For 14 crystals of three elements, the table gives the density and volume per atom as calculated with optB88-vdW in SIESTA. The mean atomic mass requires no calculation of the crystal. It follows from the formula alone.

| crystal | structure | mean atomic mass (u) | density (g/cm³) | volume per atom (Å³) |
|---|---|---|---|---|
| NaMgGe | P4/nmm | 40 | 2.782 | 23.863 |
| SiPbCl6 | P312 | 56 | 3.237 | 28.727 |
| NaInBr4 | P3m1 | 76 | 4.351 | 29.095 |
| Si2Ge3C3 | R3m | 39 | 4.461 | 14.429 |
| CaSnO3 | cubic perovskite | 41 | 5.058 | 13.578 |
| MgZnO2 | P4/mmm | 30 | 5.119 | 9.869 |
| SiSnC2 | P-4m2 | 43 | 5.251 | 13.504 |
| In2TeSe | Cm | 109 | 5.325 | 34.007 |
| CdAsSe3 | R-3 | 85 | 5.437 | 25.915 |
| SrCo2Ge2 | I4/mmm | 70 | 6.571 | 17.727 |
| SnPbTe2 | Pmma | 145 | 6.829 | 35.326 |
| Rb2Pt3Se4 | Fmmm | 119 | 7.332 | 26.976 |
| In2Cu3Ag3 | Pmm2 | 93 | 8.802 | 17.543 |
| InAg9Sn2 | P-6m2 | 110 | 9.158 | 19.992 |

A higher mean atomic mass is, for the most part, accompanied by a larger volume per atom. In2Cu3Ag3 and SiPbCl6 go against this tendency: In2Cu3Ag3 has the higher mean atomic mass of the two (93 u against 56 u), yet its volume per atom, 17.543 Å³, is smaller than that of SiPbCl6, 28.727 Å³. For In2TeSe and InAg9Sn2, the mean atomic mass is almost the same (109 u and 110 u), while the volume per atom is 34.007 Å³ for the first and 19.992 Å³ for the second.